### Calculated density of states near the Fermi level and formation energy of crystals that contain gold

This table summarises the density of states near the Fermi level and formation energy of 12 crystals that contain gold. The values are not measured but were calculated with PBEsol in CP2K.

| crystal | DOS within 0.2 eV of the Fermi level (states/eV per atom) | formation energy (eV/atom) |
|---|---|---|
| AuSn (NiAs type) | 0.32 | -0.174 |
| In2Ni2Au (P3m1) | 0.52 | -0.146 |
| AlAuSe2 (P-3m1) | 0.34 | -0.256 |
| AgAu2 (I4/mmm) | 0.31 | -0.042 |
| Ca2AuC (Cmcm) | 0.62 | 0.108 |
| AuPd2Sn (P4/mmm) | 0.65 | -0.281 |
| Al2Au (antifluorite) | 0.30 | -0.507 |
| In3Au (I4/mmm) | 0.41 | -0.007 |
| ZrAu2 (I4/mmm) | 0.52 | -0.677 |
| Au8S (F-43m) | 0.17 | 0.358 |
| AuPdSn4 (P4/mmm) | 0.42 | -0.241 |
| AuPdSnBi (P3m1) | 0.43 | -0.232 |

Within this set, the highest formation energy belongs to Au8S (0.358 eV/atom), while the lowest formation energy is found for ZrAu2 (-0.677 eV/atom). The table offers no clear connection between the density of states near the Fermi level of a crystal and its formation energy.